Here are 9 sheets that contain selenium. The columns show interlayer binding energy and layer spacing. These are calculated values. The method is r2SCAN+rVV10, and the program is VASP.

| crystal | form | binding energy of the two layers (J/m²) | layer spacing (Å) |
|---|---|---|---|
| InSe | parallel, Se over Se | 0.1324 | 9.24 |
| HfTeSe | turned 180°, Se over Te | 0.1701 | 7.20 |
| PtSeS | turned 180°, Se over S | 0.1709 | 6.37 |
| PtSe2 | parallel, Se over Se | 0.1772 | 6.45 |
| GeSb2Se4 | parallel, Se over Se | 0.1872 | 14.17 |
| ZrSeS | turned 180°, S over S | 0.2540 | 6.12 |
| BiSbTe2Se | turned 180°, Te over Se | 0.2917 | 10.34 |
| Ge2BiSbSe5 | turned 180°, Se over Sb | 0.2955 | 16.34 |
| TaSe2 | turned 180°, Se over a hollow | 0.3432 | 6.43 |

Compare the interlayer binding energy with the layer spacing. No clear pattern appears.